Listed here are 11 crystals of three elements together with their minimum direct gaps. The calculations used LDA as implemented in VASP. Geometries come from a prior relaxation with PBE. The column of mean atomic mass is taken from the formulas alone.

<table>
<tr><th>crystal</th><th>minimum direct gap (eV)</th><th>mean atomic mass (u)</th></tr>
<tr><td>ZrHfO4 (P2_1/m)</td><td>4.22</td><td>55.62</td></tr>
<tr><td>BaClF (P4/nmm)</td><td>5.15</td><td>63.93</td></tr>
<tr><td>Hf2GeO6 (Immm)</td><td>0.89</td><td>58.40</td></tr>
<tr><td>Ge5Te4S (Cm)</td><td>0.63</td><td>90.56</td></tr>
<tr><td>Zn2SnO4 (spinel)</td><td>0.35</td><td>44.78</td></tr>
<tr><td>YTaO4 (P2/c)</td><td>4.29</td><td>55.64</td></tr>
<tr><td>ScTlS2 (P6_3/mmc)</td><td>1.53</td><td>78.36</td></tr>
<tr><td>TaNbO5 (Immm)</td><td>1.92</td><td>50.55</td></tr>
<tr><td>ZrSO (P4/nmm)</td><td>0.69</td><td>46.43</td></tr>
<tr><td>CsAu2Br3 (Cmcm)</td><td>1.30</td><td>127.76</td></tr>
<tr><td>MgZnO2 (Pmn2_1)</td><td>1.74</td><td>30.42</td></tr>
</table>

BaClF and Zn2SnO4 mark the two ends of the range in minimum direct gap, with 5.15 eV and 0.35 eV. In this table, mean atomic mass and minimum direct gap show no clear relation. A mean minimum direct gap of 0.95 eV holds for the 3 crystals that contain sulfur, against 2.48 eV for the rest.